**Results for point defects in crystals that contain niobium: distance to the site's neighbours and change in volume per atom**

Below are 9 point defects in crystals that contain niobium. Their distance to the site's neighbours and change in volume per atom come from calculations with rev-vdW-DF2, run in VASP.

| crystal | crystal structure | defect | mean distance to neighbours (Å) | change in volume (%) |
|---|---|---|---|---|
| NbInTl4S6 | Cm | 8.33% P | 2.3526 | -0.641 |
| NbW2MoS8 | Pmm2 | Ta-doped, cell of 24 atoms | 2.4533 | 1.179 |
| NbWSe2S2 | P3m1 | Mo-doped, cell of 24 atoms | 2.4963 | -0.028 |
| NbSeS | P-3m1 | W-doped, cell of 24 atoms | 2.4991 | -0.537 |
| NbMoSe4 | P-6m2 | 25% Cl | 2.5309 | -2.637 |
| NbW3SeS7 | P3m1 | As-doped, cell of 36 atoms | 2.6716 | 0.541 |
| NbBr4 | C2/m | 12.5% Te | 2.6810 | 1.583 |
| NbW2MoSe8 | P-6m2 | 12.5% Bi | 2.7765 | 2.315 |
| Nb2W2SeS7 | P3m1 | 4.76% Sb | 2.9502 | 1.538 |

For the change in volume per atom, the two ends of the range are NbW2MoSe8 with 12.5% Bi and NbMoSe4 with 25% Cl. NbW2MoSe8 with 12.5% Bi sits at the top with 2.315 %, and NbMoSe4 with 25% Cl sits at the bottom with -2.637 %. The change in volume per atom and the distance to the site's neighbours tend to move together. A crystal with a larger change in volume per atom usually has a larger distance to the site's neighbours as well. Ta-doped NbW2MoS8 and NbMoSe4 with 25% Cl go against this tendency. Ta-doped NbW2MoS8 has the larger change in volume per atom of the two (1.179 % and -2.637 %), but its distance to the site's neighbours of 2.4533 Å is smaller than that of NbMoSe4 with 25% Cl, which is 2.5309 Å. Of the crystals in the table, 5 contain tungsten. These have a mean change in volume per atom of 1.109 %. The other crystals have a mean of -0.558 %.